The table below gives the minimum direct gap and volume per atom of 11 crystals that contain titanium, which I calculated with r2SCAN in GPAW.

```
crystal    structure  minimum direct gap (eV)  volume per atom (Å³)
Ti2SnPbO6       P4mm                     2.33                13.350
HfTiPb2O6       I4mm                     3.03                13.381
CaTiSO2       P4/mmm                     1.62                14.781
TiO2        P4_2/nmc                     2.96                 9.839
Rb4TiSe4       P-43m                     2.55                36.414
Ba2TiSnO6       Pmm2                     3.17                13.604
TiPbSe3         P4mm                     0.50                28.458
HfTiPb2O6       P4mm                     3.32                13.574
TiSiO4        Pmc2_1                     4.25                17.942
ZrTiO4         F-43m                     4.50                27.248
TiTaGaO6      P4_2nm                     2.29                10.771
```

The volume per atom is largest for Rb4TiSe4 and smallest for TiO2. For these crystals, minimum direct gap and volume per atom appear unrelated. Calculations of this kind do not show whether all of these crystals can be made, and some of them exist only on paper.